Here we have 9 crystals of two elements. For each one, the Debye temperature, electronic permittivity, minimum direct gap and shear modulus were calculated with PBEsol in VASP 6.6.1.

| crystal | structure | elastic Debye temperature (K) | electronic relative permittivity | minimum direct gap (eV) | shear modulus (GPa) |
|---|---|---|---|---|---|
| SrO | NiAs type | 397.8 | 4.0 | 3.038 | 48.6 |
| Rb2Se | antifluorite | 139.8 | 3.4 | 2.166 | 7.0 |
| K2Se | antifluorite | 192.3 | 3.4 | 2.257 | 8.8 |
| CaBr2 | Pnnm | 179.9 | 3.3 | 4.500 | 10.2 |
| KCl | CsCl type | 249.0 | 2.7 | 5.170 | 11.8 |
| SrCl2 | Pnnm | 166.2 | 2.7 | 5.265 | 7.0 |
| KBr | rock salt | 172.5 | 2.6 | 4.328 | 8.2 |
| Al2O3 | Cmc2_1 | 577.4 | 2.6 | 4.162 | 43.2 |
| GaF3 | R-3c | 455.2 | 2.3 | 4.992 | 45.4 |

3 of the crystals contain potassium. Their average shear modulus comes to 9.6 GPa. The other crystals average 26.9 GPa. The shear modulus and the Debye temperature tend to move together. A higher shear modulus usually comes with a higher Debye temperature. There can be exceptions. Compare SrO with Al2O3. The shear modulus is 48.6 GPa for SrO and 43.2 GPa for Al2O3. The Debye temperature is 397.8 K for SrO and 577.4 K for Al2O3. So here the trend breaks, since the Debye temperature of SrO is lower.